The maximum atomic spin moments listed here for 9 crystals that contain calcium are calculated values (WC, SIESTA). Before the property calculations, each structure was relaxed with PBE. Unlike the other columns, the mean atomic mass is fixed by the formula alone.

\begin{tabular}{lrrr}
\hline
crystal & structure & max. spin moment of an atom (μB) & mean atomic mass (u) \\
\hline
Ca2ZrRuO6 & C2/m & 1.353 & 36.8 \\
CaMn4Cu3O12 & Im-3 & 2.482 & 32.1 \\
CaNi3C & Pm-3m & 0.000 & 45.6 \\
SrCaCrBiSe6 & F-43m & 2.599 & 86.2 \\
CaV4Cu3O12 & Im-3 & 0.053 & 31.3 \\
CaHfFe2O6 & R32 & 2.752 & 42.6 \\
CaMn2O4 & Fddd & 3.551 & 30.6 \\
BaCaMn2O6 & P4/mmm & 2.623 & 38.3 \\
CaTi4Cu3O12 & Im-3 & 0.000 & 30.7 \\
\hline
\end{tabular}

Although SrCaCrBiSe6 and BaCaMn2O6 almost match in maximum atomic spin moment, at 2.599 μB and 2.623 μB, their mean atomic masses differ clearly, at 86.2 u and 38.3 u. No consistent trend links maximum atomic spin moment and mean atomic mass in these data. Crystals that contain manganese (3 in the table) average 2.885 μB in maximum atomic spin moment, while the others average 1.126 μB.